Table of density and mean nearest-neighbour distance, crystals that contain arsenic

Set: 12 crystals that contain arsenic. Quantities: density and mean nearest-neighbour distance. Source: PET-OMat-S+D3(BJ) calculations in UPET 0.3.1. The column of mean atomic mass needs no calculation. The formula fixes it.

```
crystal       structure  mean atomic mass (u)  density (g/cm³)  mean nearest-neighbour distance (Å)
Ga2In2AsP3          R3m                 67.12             4.73                               2.4410
AlGa2In2AsP4         Cm                 59.49             4.36                               2.4090
Ga4InAs5           Imm2                 76.83             5.32                               2.4768
GaInAs2             R3m                 83.60             5.38                               2.5092
GaInAs2          Pmc2_1                 83.60             5.41                               2.5082
Al3SbAs2           P3m1                 58.76             3.93                               2.4878
Al3InAs2P2           Pm                 50.94             3.73                               2.4203
In2AsP            F-43m                 83.88             5.15                               2.5816
Al4Sb2AsP         I-42m                 57.17             3.78                               2.4724
BAs            wurtzite                 42.87             5.22                               2.0646
InAgAsI             R3m                106.13             5.63                               2.6337
In3SbAs2             Cm                102.68             5.56                               2.6768
```

A higher mean atomic mass usually goes with a higher density in this table. Compare AlGa2In2AsP4 and BAs. AlGa2In2AsP4 has the higher mean atomic mass, 59.49 u against 42.87 u. Its density, 4.36 g/cm³, is still lower than the 5.22 g/cm³ of BAs. The volume per atom is 22.6 Å³ for AlGa2In2AsP4 and 13.6 Å³ for BAs. The extra room outweighs the heavier atoms. That is why AlGa2In2AsP4 is the less dense crystal. The density is highest for InAgAsI and lowest for Al3InAs2P2. The two values are 5.63 g/cm³ and 3.73 g/cm³. Among the 4 crystals that contain aluminium, the mean density is 3.95 g/cm³. Among the others it is 5.30 g/cm³.